Crystals of space group Immm that contain tin and their calculated lattice parameter b, band gap and volume per atom

Table 1 gives calculated values of lattice parameter b, band gap and volume per atom for 8 crystals of space group Immm that contain tin. The calculations used r2SCAN and were run in GPAW 26.7.0. The mean atomic mass is not a calculated result. It follows directly from the chemical formula.

<table>
<tr><th>crystal</th><th>b (Å)</th><th>mean atomic mass (u)</th><th>band gap (eV)</th><th>volume per atom (Å³)</th></tr>
<tr><td>CuAu3Sn2</td><td>4.30</td><td>148.65</td><td>0.00</td><td>19.4</td></tr>
<tr><td>CuAgAu2Sn2</td><td>4.22</td><td>133.80</td><td>0.00</td><td>19.3</td></tr>
<tr><td>SnPb4S5</td><td>5.94</td><td>110.78</td><td>0.30</td><td>26.2</td></tr>
<tr><td>CuAg3Sn2</td><td>4.27</td><td>104.10</td><td>0.00</td><td>19.6</td></tr>
<tr><td>HfSiSn2O8</td><td>6.53</td><td>47.67</td><td>2.95</td><td>11.1</td></tr>
<tr><td>GeSn3O8</td><td>6.59</td><td>46.40</td><td>1.85</td><td>11.3</td></tr>
<tr><td>SiSn3O8</td><td>6.54</td><td>42.68</td><td>2.30</td><td>10.9</td></tr>
<tr><td>Si2GeSnO8</td><td>6.14</td><td>31.29</td><td>3.35</td><td>9.2</td></tr>
</table>

The data show a tendency for the band gap and the lattice parameter b to move together. A crystal with a larger band gap mostly has a larger lattice parameter b. One exception concerns Si2GeSnO8 and GeSn3O8. Of the two, Si2GeSnO8 has the larger band gap, at 3.35 eV compared with 1.85 eV. Its lattice parameter b of 6.14 Å is nevertheless smaller than the 6.59 Å found for GeSn3O8. Of the crystals listed, GeSn3O8 has the largest lattice parameter b, at 6.59 Å. The smallest lattice parameter b belongs to CuAgAu2Sn2, at 4.22 Å.